**Survey of films that contain oxygen with respect to minimum direct gap and ionisation energy**

Calculations with PBE in CP2K 2026.2 were carried out for 9 films that contain oxygen. The table gives the resulting minimum direct gap and ionisation energy. The crystal structures used in these calculations had previously been relaxed with PBEsol.

| crystal | crystal structure | film | minimum direct gap (eV) | ionisation energy (eV) |
|---|---|---|---|---|
| MgTa2O6(001) | P4_2/mnm | 9.2 Å | 2.66 | 7.6 |
| HfTiO4(001) | P-42_1m | 6.2 Å | 3.32 | 7.3 |
| LiTaO3(11-20) | R3c | 10.3 Å | 3.49 | 6.9 |
| YTaO4(100) | P2_1 | 10.2 Å | 3.03 | 6.8 |
| Mg3Zn2HgO6(100) | C2 | 9.8 Å | 1.41 | 5.9 |
| NbCuO3(11-20) | R-3c | 10.3 Å | 0.90 | 5.7 |
| Bi2Se2O(100) | P4/nmm | 4.0 Å | 1.11 | 5.6 |
| Mg2CdO3(010) | Immm | 4.4 Å | 1.80 | 5.0 |
| Mg3ZnO4(11-20) | R-3m | 7.5 Å | 1.33 | 4.7 |

In general, the minimum direct gap is larger where the ionisation energy is higher, with some exceptions. One departure from the trend concerns MgTa2O6(001) and LiTaO3(11-20). With an ionisation energy of 7.6 eV, MgTa2O6(001) lies above LiTaO3(11-20) at 6.9 eV, but its minimum direct gap, 2.66 eV, is smaller than that of LiTaO3(11-20), 3.49 eV.